The distance to the site's neighbours and change in volume per atom in this table were calculated for 6 point defects in crystals that contain gallium with PBEsol. The calculations were run in VASP.

| crystal | crystal structure | defect | mean distance to neighbours (Å) | change in volume (%) |
|---|---|---|---|---|
| Ga2InN3 | I-4m2 | 6.67% C, +2% biaxial strain in the (001) plane | 1.99 | 0.31 |
| GaBP2 | R3m | 25% Cd | 2.38 | 1.74 |
| GaIn3AsN3 | Cm | 16.7% S, +1% biaxial strain in the (11-20) plane | 2.53 | 2.43 |
| Ga4SbAsP2 | R3m | Te-doped, cell of 32 atoms | 2.68 | 2.54 |
| Al5GaN6 | P31m | 16.7% O | 1.97 | 2.60 |
| ScAl2GaN4 | Pmm2 | 25% Cd | 2.24 | 6.43 |

In this table, the distance to the site's neighbours and the change in volume per atom show no clear relation to each other. At 2.68 Å, the distance to the site's neighbours of Te-doped Ga4SbAsP2 is the largest listed here. The smallest value, 1.97 Å, is that of Al5GaN6 with 16.7% O.